**Table of volume per atom and density for crystals that contain indium**

We calculate the volume per atom and density of 11 crystals that contain indium with PBEsol in GPAW 26.7.0, and the table below gives the results.

```
crystal            volume per atom (Å³)  density (g/cm³)
InCo2P (P2_1)                      13.5            8.109
AlIn5N6 (P-4m2)                    14.5            6.539
Zn5In3 (P3m1)                      18.9            7.382
InAsS2 (P-6m2)                     21.8            4.835
Al3Ga4InAs8 (R3m)                  23.6            4.724
ZnIn2SnP4 (I-42m)                  23.8            4.698
AlGa5In2As8 (Cm)                   24.2            5.160
AlInBi2 (Amm2)                     27.1            8.568
In2CdSe4 (I-42m)                   27.8            5.614
In8SbAs6P (Pmm2)                   28.4            5.551
In2SbAs (Ima2)                     31.1            5.691
```

The density is highest for AlInBi2, at 8.568 g/cm³, and lowest for ZnIn2SnP4, at 4.698 g/cm³. The density does not follow the volume per atom in any clear way in this set. The density in g/cm³ is 1.6605 times the mean atomic mass in u divided by the volume per atom in Å³. We split the table into the 5 crystals that contain arsenic and the others. The mean density is 5.192 g/cm³ for the first group and 6.818 g/cm³ for the second.